This table gives the minimum direct gaps of 9 crystals of three elements. The values are results of calculations with revPBE in FLEUR MaX-R8.1. The geometries were not relaxed with the same method. They had been relaxed with PBE in advance. The mean atomic mass is not a result of the calculations. It follows directly from the formula.

```json
[
  {"crystal": "VGaC2 (P6_3mc)", "mean atomic mass (u)": 36, "minimum direct gap (eV)": 0.78},
  {"crystal": "Sc5InN6 (C2/m)", "mean atomic mass (u)": 35, "minimum direct gap (eV)": 1.00},
  {"crystal": "ScAlN2 (I4_1/amd)", "mean atomic mass (u)": 25, "minimum direct gap (eV)": 1.11},
  {"crystal": "Hg2SnF6 (P-31m)", "mean atomic mass (u)": 70, "minimum direct gap (eV)": 1.13},
  {"crystal": "AgBiS2 (R-3m)", "mean atomic mass (u)": 95, "minimum direct gap (eV)": 1.28},
  {"crystal": "AlGa4N5 (I-4m2)", "mean atomic mass (u)": 38, "minimum direct gap (eV)": 1.97},
  {"crystal": "AlInO3 (R3c)", "mean atomic mass (u)": 38, "minimum direct gap (eV)": 2.35},
  {"crystal": "HfTiO4 (P-4m2)", "mean atomic mass (u)": 48, "minimum direct gap (eV)": 2.45},
  {"crystal": "Mg3ZnO4 (P4/mmm)", "mean atomic mass (u)": 25, "minimum direct gap (eV)": 3.37}
]
```

Among these crystals, the minimum direct gap of Mg3ZnO4 is largest, namely 3.37 eV. That of VGaC2 is smallest, namely 0.78 eV. Knowing the mean atomic mass of a crystal in this table does not tell us much about its minimum direct gap. Consider the 3 crystals that contain oxygen. Their mean minimum direct gap is 2.72 eV. The remaining crystals average 1.21 eV.